The following table summarises lattice parameter a and density for 9 crystals of the CsCl type. The values were computed in CP2K at the PBE+D3 level. Mean atomic masses were determined from the formulae and are not outputs of the calculations.

| crystal | a (Å) | density (g/cm³) | mean atomic mass (u) |
|---|---|---|---|
| LiAu | 3.040 | 12.05 | 102 |
| LiAg | 3.098 | 6.41 | 57 |
| SrTl | 4.084 | 7.12 | 146 |
| MgAg | 3.346 | 5.86 | 66 |
| LiCl | 3.272 | 2.01 | 21 |
| InTe | 3.855 | 7.03 | 121 |
| InAu | 3.462 | 12.48 | 156 |
| LaHg | 3.872 | 9.71 | 170 |
| InCu | 3.259 | 8.56 | 89 |

- Of the crystals listed, SrTl has the largest lattice parameter a, at 4.084 Å, and LiAu the smallest, at 3.040 Å.
- A higher mean atomic mass mostly goes with a larger lattice parameter a.
- One departure from this is found for LiAu compared with LiCl. The mean atomic mass is higher for LiAu (102 u against 21 u), but the lattice parameter a is smaller (3.040 Å against 3.272 Å).
- A mean lattice parameter a of 3.137 Å is obtained for the 3 crystals that contain lithium, compared with 3.646 Å for the rest.